The table below lists the elastic constant C11, density, longitudinal speed of sound and formation energy of 15 crystals of space group P3m1. I calculated all values with LDA in CP2K.

| crystal | C11 (GPa) | density (g/cm³) | longitudinal speed of sound (km/s) | formation energy (eV/atom) |
|---|---|---|---|---|
| AlIn2Bi3 | 71 | 7.06 | 3.096 | 0.017 |
| AlIn2Sb3 | 88 | 5.40 | 3.935 | -0.128 |
| Hg4TeSe3 | 72 | 8.19 | 2.958 | -0.167 |
| Ga3SbAs2 | 121 | 5.53 | 4.604 | -0.241 |
| GaIn2AsP2 | 126 | 5.03 | 4.885 | -0.257 |
| Al2GaSb2P | 119 | 4.37 | 5.099 | -0.259 |
| Ga3SbP2 | 133 | 4.88 | 5.154 | -0.263 |
| Ge2SnSe3 | 115 | 6.07 | 3.945 | -0.269 |
| AlIn2As3 | 112 | 5.17 | 4.539 | -0.284 |
| Al3SbAs2 | 124 | 4.02 | 5.414 | -0.365 |
| AlGaInP3 | 148 | 3.92 | 6.006 | -0.399 |
| Cd2HgSeS2 | 89 | 6.16 | 3.690 | -0.486 |
| Cd4TeSeS2 | 77 | 5.47 | 3.740 | -0.526 |
| Al2AsP | 147 | 3.14 | 6.683 | -0.555 |
| Ca2BiCl | 51 | 4.11 | 3.317 | -1.527 |

- On the whole, longitudinal speed of sound rises with elastic constant C11 in this table, though not in every case.
- Not every pair fits. The longitudinal speed of sound of Hg4TeSe3 is lower than that of Ca2BiCl (2.958 km/s against 3.317 km/s), although the elastic constant C11 of Hg4TeSe3 is higher (72 GPa against 51 GPa).
- I find a steady decrease in the elastic constant C11 along AlIn2As3 112 GPa, AlIn2Sb3 88 GPa, AlIn2Bi3 71 GPa, a series in which just one element moves down a group.
- No crystal in the table has an elastic constant C11 above that of AlGaInP3 (148 GPa) or below that of Ca2BiCl (51 GPa).